We calculated the minimum direct gap and volume per atom of 16 crystals of space group Imm2 with r2SCAN+D3(BJ) in the unnamed plane-wave code and give the results in the table. The mean atomic mass needs no calculation of the crystal. It is fixed by the chemical formula.

| crystal | mean atomic mass (u) | minimum direct gap (eV) | volume per atom (Å³) |
|---|---|---|---|
| MgZnHgTe3 | 112.18 | 1.2 | 31.93 |
| Zn4CdTe4Se | 96.33 | 1.6 | 28.05 |
| Cd3SeS2 | 80.05 | 1.3 | 26.07 |
| Ag2GeTeS2 | 80.02 | 0.4 | 24.79 |
| In5AsP3N | 75.60 | 0.3 | 23.53 |
| Zn4CdSe4S | 72.19 | 1.7 | 22.83 |
| Al2GaAsP2 | 43.43 | 2.0 | 20.95 |
| Ga5AsP4 | 54.74 | 1.8 | 20.44 |
| AlB3As4 | 44.89 | 0.4 | 20.16 |
| AlGa2P3 | 43.23 | 2.3 | 20.10 |
| AlGa4P5 | 46.07 | 2.0 | 20.05 |
| Al5AsP3N | 31.68 | 1.6 | 18.16 |
| WMo3S8 | 60.68 | 1.7 | 17.92 |
| BaCaZr2O6 | 45.59 | 4.3 | 13.86 |
| YSc2Ga2N5 | 38.83 | 1.4 | 11.28 |
| AlBN2 | 16.45 | 3.3 | 9.52 |

Crystals with a higher mean atomic mass mostly have a larger volume per atom as well, though not in every case. Compare WMo3S8 and Al2GaAsP2: the mean atomic mass is 60.68 u for WMo3S8 and 43.43 u for Al2GaAsP2, while the volume per atom is 17.92 Å³ and 20.95 Å³. So here the higher mean atomic mass goes with the smaller volume per atom. Of the crystals in the table, MgZnHgTe3 has the largest volume per atom, 31.93 Å³, and AlBN2 the smallest, 9.52 Å³.